Crystals that contain hafnium: calculated density and mean nearest-neighbour distance

For 12 crystals that contain hafnium, the table gives the density and mean nearest-neighbour distance. These values come from calculations with PBE, carried out in GPAW. Unlike the other columns, the mean atomic mass needs no calculation beyond the chemical formula.

```
crystal	structure	density (g/cm³)	mean nearest-neighbour distance (Å)	mean atomic mass (u)
HfTi2GeO8	P422	6.47	1.9337	40
ZrHfGe2O8	P422	7.13	1.8831	45
ZrHf2Ti3H6	Pm	7.25	1.9175	50
HfTi2SnS8	C2/m	4.06	2.4743	54
Sr3Hf3Al16	C2/m	4.49	2.7334	56
ZrHfS4	P4/mmm	5.43	2.6996	66
ZrHf2S6	P-3m1	5.83	2.6938	71
SrHf3O6	R3m	8.85	2.1166	72
ZrHfC2	R-3m	9.52	2.3363	73
HfVAl2Sb2	F222	7.65	2.7896	88
HfTiSe4	Pm	6.73	2.6287	90
HfW2	cubic Laves	16.42	2.8481	182
```

Of all the crystals listed, HfW2 has the largest mean nearest-neighbour distance (2.8481 Å) and ZrHfGe2O8 the smallest (1.8831 Å). There is a tendency here: where the mean nearest-neighbour distance is larger, the mean atomic mass is mostly higher as well. The tendency does not always hold. For Sr3Hf3Al16 the mean nearest-neighbour distance is 2.7334 Å, for ZrHfC2 it is 2.3363 Å. The mean atomic mass of Sr3Hf3Al16 is 56 u, which is lower than the 73 u of ZrHfC2.

The volumes from PBE are usually slightly larger than measured ones, and the densities therefore slightly lower.